### Calculation of estimated Vickers hardness, mean nearest-neighbour distance, Debye temperature and Poisson's ratio for crystals that contain indium

Below, 13 crystals that contain indium are listed together with their estimated Vickers hardness, mean nearest-neighbour distance, Debye temperature and Poisson's ratio, which were obtained from SevenNet-0 calculations in SevenNet.

| crystal | structure | estimated Vickers hardness (GPa) | mean nearest-neighbour distance (Å) | elastic Debye temperature (K) | Poisson's ratio |
|---|---|---|---|---|---|
| In4Sb2AsP | Pc | 1.8 | 2.676 | 159.97 | 0.3579 |
| AlGa2InSb4 | Pmm2 | 2.2 | 2.724 | 179.99 | 0.3420 |
| In6Sb2AsP3 | Pm | 2.3 | 2.638 | 188.14 | 0.3369 |
| In5SbAs2P2 | R3m | 2.4 | 2.638 | 189.39 | 0.3338 |
| AlGa3In2As6 | P3m1 | 3.1 | 2.524 | 231.12 | 0.3202 |
| In4As3P | P3m1 | 2.8 | 2.632 | 205.35 | 0.3157 |
| In3As2P | Imm2 | 3.0 | 2.609 | 213.41 | 0.3148 |
| AlIn2As3 | P3m1 | 3.2 | 2.573 | 229.92 | 0.3144 |
| AlIn2As3 | Cm | 3.2 | 2.579 | 230.80 | 0.3113 |
| Ga3In3As5P | P1 | 3.4 | 2.508 | 234.66 | 0.3109 |
| AlIn2As2P | I-4m2 | 3.8 | 2.540 | 263.12 | 0.3077 |
| AlGa2In3N6 | Cm | 10.0 | 2.019 | 461.92 | 0.3074 |
| Al4InN5 | R3m | 13.2 | 1.918 | 670.31 | 0.2976 |

The largest mean nearest-neighbour distance in the table is found for AlGa2InSb4 (2.724 Å), the smallest for Al4InN5 (1.918 Å). Crystals with a larger mean nearest-neighbour distance tend to have a lower Debye temperature. An exception is found in AlGa2InSb4 and In4Sb2AsP: the mean nearest-neighbour distance of AlGa2InSb4 is larger (2.724 Å against 2.676 Å), yet its Debye temperature is higher (179.99 K against 159.97 K).